The volume per atom, formation energy and effective hole mass given here for 6 crystals of space group P2/m that contain arsenic came from PBEsol calculations run in VASP. Mean atomic masses were taken from the formulas, not from the calculations.

```
crystal,volume per atom (Å³),mean atomic mass (u),formation energy (eV/atom),hole mass (mₑ)
RbMg4ScAs4,23.329,53,-0.6669,0.2
Mg3SbAs,23.489,54,-0.4700,0.1
NaLaMg4As4,23.660,56,-0.8259,0.3
RbYMg4As4,24.165,57,-0.7613,0.2
RbLaMg4As4,25.195,62,-0.8033,0.3
OsAsP,15.739,99,-0.3772,0.3
```

At the two ends of the range of volume per atom stood RbLaMg4As4 with 25.195 Å³ and OsAsP with 15.739 Å³. In most pairs of crystals, the one with the larger volume per atom had the lower formation energy. An example that did not follow was Mg3SbAs against RbMg4ScAs4. The volume per atom was 23.489 Å³ for Mg3SbAs and 23.329 Å³ for RbMg4ScAs4, yet the formation energy of Mg3SbAs (-0.4700 eV/atom) was higher than that of RbMg4ScAs4 (-0.6669 eV/atom).